The density of states near the Fermi level, work function and mean nearest-neighbour distance shown here for 8 films that contain tantalum come from optB88-vdW calculations run in CP2K.

```
crystal	crystal structure	film	DOS within 0.2 eV of the Fermi level (states/eV per atom)	work function (eV)	mean nearest-neighbour distance (Å)
Zr2Ta3C5(110)	–	8 Å, Zr at the surface	0.268	3.494	2.064
Ta2VC3(001)	–	14 Å, Ta at the surface	0.592	4.328	2.136
TaC(001)	rock salt	9.0 Å	0.318	3.848	2.137
Ta4V3Mo2C9(001)	–	14 Å, Mo at the surface	0.492	4.628	2.121
Ta2Ni5Pd5Si5Ge3(100)	–	8 Å, Ta at the surface	0.508	4.498	2.386
Ti2Ta3C5(110)	–	8 Å, Ti at the surface	0.373	3.933	2.017
Ta4Nb2V3C9(001)	–	14 Å, Nb at the surface	0.589	4.026	2.132
Hf2Ta4V3C9(001)	–	14 Å, Hf at the surface	0.449	3.554	2.135
```

As a rule, a higher density of states near the Fermi level goes with a larger work function in this table, though not in every case. Against the tendency, Ta2VC3(001) has a higher density of states near the Fermi level than Ta4V3Mo2C9(001) (0.592 states/eV per atom against 0.492 states/eV per atom) and still a work function that is smaller, 4.328 eV against 4.628 eV. Of all entries, Ta4V3Mo2C9(001) has the largest work function, at 4.628 eV, and Zr2Ta3C5(110) the smallest, at 3.494 eV.